The net spin moment per atom and Fermi velocity of 9 crystals of three elements were obtained from LDA calculations run in SIESTA, and the results are tabulated here. The calculations used structures previously relaxed with rev-vdW-DF2.

```
crystal  structure  net moment per atom (μB)  mean Fermi velocity (×10⁵ m/s)
Fe2PBr        P4mm                       1.1                            2.52
MnGeO2        P4mm                       0.9                            3.49
Fe2TeSe       P4mm                       0.9                            2.36
Mn2TeSe       P4mm                       0.7                            2.65
CrSeS         P3m1                       0.7                            3.25
CrAsBr        P3m1                       0.7                            1.92
Co2PBr        P3m1                       0.3                            2.31
Mn2PBr        P3m1                       0.1                            1.73
Fe2PBr        P3m1                       0.0                            0.86
```

No crystal in the table had a Fermi velocity above that of MnGeO2, which was 3.49 ×10⁵ m/s, or below that of Fe2PBr (P3m1), which was 0.86 ×10⁵ m/s. Where the net spin moment per atom was larger, the Fermi velocity was usually higher too. The tendency did not hold for Fe2TeSe and CrSeS. Fe2TeSe had a net spin moment per atom of 0.9 μB and a Fermi velocity of 2.36 ×10⁵ m/s, while CrSeS had 0.7 μB and 3.25 ×10⁵ m/s, so the larger net spin moment per atom came with the lower Fermi velocity.